Below are formation energy and net spin moment per atom of 8 crystals of space group Pmmn. We calculated them with VASP at the PBE level.

| crystal | formation energy (eV/atom) | net moment per atom (μB) |
|---|---|---|
| Y2CoPdSi2 | −0.85 | 0.000 |
| ScCrBC | −0.39 | 0.000 |
| LaIn6Ni3 | −0.31 | 0.000 |
| Lu2MnCrC4 | −0.26 | 0.000 |
| Rb2K4MnBi5 | −0.26 | 0.368 |
| K6FeBi5 | −0.23 | 0.250 |
| LaFe3Sn6 | −0.15 | 0.218 |
| Hf3Cr2Sn6 | −0.03 | 0.458 |

In this table, net spin moment per atom and formation energy tend to rise together. An example against the trend: Rb2K4MnBi5 has a net spin moment per atom of 0.368 μB, LaFe3Sn6 one of 0.218 μB. The formation energy of Rb2K4MnBi5 is −0.26 eV/atom, which is lower than −0.15 eV/atom for LaFe3Sn6. The formation energy ranges from −0.85 eV/atom for Y2CoPdSi2 to −0.03 eV/atom for Hf3Cr2Sn6.